## Table of computed mean nearest-neighbour distance and work function for films with (100) faces that contain silicon

Listed below are 10 films with (100) faces that contain silicon together with their mean nearest-neighbour distance and work function. These quantities were computed with r2SCAN+rVV10, and the calculations were run in the unnamed code.

| crystal | crystal structure | film | mean nearest-neighbour distance (Å) | work function (eV) |
|---|---|---|---|---|
| Si2Pb3C(100) | I-4m2 | 4.1 Å | 2.42 | 4.660 |
| CoAuSi2(100) | Pmn2_1 | 5.2 Å | 2.26 | 4.733 |
| TiSi(100) | Cmmm | 10.8 Å | 2.62 | 3.918 |
| CeCo2Si2(100) | I4/mmm | 5.8 Å | 2.37 | 4.076 |
| ZrNi2Si2(100) | I4/mmm | 9.3 Å | 2.34 | 4.671 |
| NiPdSi2(100) | Pmn2_1 | 8.5 Å | 2.29 | 4.851 |
| ThCoSi3(100) | I4mm | 12.4 Å | 2.40 | 4.004 |
| CoNi2Si6(100) | Immm | 5.7 Å | 2.29 | 5.051 |
| NiSi(100) | Pmmn | 4.4 Å | 2.29 | 4.732 |
| Hf2TaSi2(100) | P4/mbm | 6.8 Å | 2.58 | 4.010 |

A larger mean nearest-neighbour distance is, for the most part, accompanied by a smaller work function. A counterexample is provided by CoNi2Si6(100) and CoAuSi2(100). With a mean nearest-neighbour distance of 2.29 Å, CoNi2Si6(100) exceeds the 2.26 Å of CoAuSi2(100) in this respect, yet its work function is larger: 5.051 eV, as opposed to 4.733 eV for CoAuSi2(100).